For 8 crystals that contain sulfur, we collect here the density, volume per atom and minimum direct gap as calculated with WC using ABINIT 10.8.3. The mean atomic mass in the table requires no calculation, since it follows from the formula.

| crystal | density (g/cm³) | volume per atom (Å³) | mean atomic mass (u) | minimum direct gap (eV) |
|---|---|---|---|---|
| PbS (rock salt) | 7.7 | 25.756 | 119.6 | 0.2 |
| Ag2S (Pn-3m) | 5.4 | 25.403 | 82.6 | 1.6 |
| ZrS2 (P4_2/nmc) | 4.3 | 20.069 | 51.8 | 0.8 |
| AlAgS2 (P3m1) | 4.6 | 17.970 | 49.7 | 1.9 |
| RbScS2 (R-3m) | 3.4 | 23.532 | 48.6 | 2.4 |
| LiScS2 (R-3m) | 2.8 | 17.339 | 29.0 | 2.4 |
| MgS (rock salt) | 2.7 | 17.491 | 28.2 | 3.7 |
| KLiS (P4/nmm) | 2.0 | 21.176 | 26.0 | 3.2 |

The minimum direct gap spans from 0.2 eV for PbS up to 3.7 eV for MgS. Broadly, crystals with a larger minimum direct gap tend to have a lower mean atomic mass. Ag2S does not fit this tendency: its minimum direct gap is larger than that of ZrS2 (1.6 eV against 0.8 eV), yet its mean atomic mass is higher (82.6 u against 51.8 u).